Here are 15 crystals that contain germanium together with their volume per atom and minimum direct gap. These values are calculated, not measured: the method is TPSS, and the program is VASP 6.6.1. Keep in mind that some of these crystals exist only on paper, and calculations of this kind cannot tell us whether all of them can be made.

```
crystal	volume per atom (Å³)	minimum direct gap (eV)
Si3Ge (R3m)	21.01	1.2
Si7Ge (P-43m)	20.62	0.4
SiGe3 (P-3m1)	22.71	0.2
HfSi4GeN8 (R3m)	9.53	1.6
GeO2 (rutile)	9.75	1.3
TiPtGe (half-Heusler)	17.66	1.8
Si2GeSnO8 (Imm2)	9.42	2.7
GeC (R3m)	12.36	2.9
Si2Ge (C2/m)	21.27	1.1
Zn2GeSn2O8 (C2/m)	12.73	1.3
GeO2 (Pbca)	9.80	2.2
SiGeO4 (Cmmm)	8.80	2.9
SiGeO4 (Imm2)	19.37	3.9
Si2Ge (P-3m1)	21.28	1.0
ZnGeO3 (R3c)	9.83	1.5
```

The largest minimum direct gap in the table belongs to SiGeO4 (Imm2) (3.9 eV). The smallest belongs to SiGe3 (0.2 eV). Comparing the columns, crystals with a larger volume per atom mostly have a smaller minimum direct gap. Compare SiGeO4 (Imm2) and HfSi4GeN8. SiGeO4 (Imm2) has the larger volume per atom, 19.37 Å³ against 9.53 Å³. But its minimum direct gap, 3.9 eV, is larger than the 1.6 eV of HfSi4GeN8.